For 10 point defects in crystals that contain sulfur, we calculated the maximum gap near the Fermi level and distance to the site's neighbours with GFN1-xTB in tblite, and the results are listed in the table.

```
crystal     crystal structure                                                                defect  max. gap near the Fermi level (eV)  mean distance to neighbours (Å)
WMoS4                   P-6m2                                                               11.1% V                                 0.7                            2.363
TiS2                        –                                     As-doped, sheet, cell of 36 atoms                                 0.5                            2.571
Nb2W2MoS10                  –                                     Se-doped, sheet, cell of 30 atoms                                 1.2                            2.537
PtSeS                       –                                     Bi-doped, sheet, cell of 36 atoms                                 1.0                            2.708
W3MoS8                   Pmm2                                            Se-doped, cell of 24 atoms                                 1.5                            2.541
W2MoS6                     Cm                                             V-doped, cell of 36 atoms                                 0.8                            2.372
WMoSeS3                  P3m1                                                              8.33% Cl                                 1.0                            2.603
Mo4Se5S3                 P3m1                                            Sb-doped, cell of 36 atoms                                 0.6                            2.827
MoS2                 P6_3/mmc  As-doped, +3.6% biaxial strain in the (0001) plane, cell of 24 atoms                                 0.7                            2.601
Mo2SeS3                    Cm                                                              12.5% Ta                                 1.0                            2.476
```

If we sort the table by distance to the site's neighbours, Sb-doped Mo4Se5S3 comes out on top with 2.827 Å and WMoS4 with 11.1% V at the bottom with 2.363 Å. Sorting the table by distance to the site's neighbours does not put the maximum gap near the Fermi level in any recognisable order. The mean distance to the site's neighbours is 2.654 Å for the 4 crystals that contain selenium and 2.498 Å for all the others.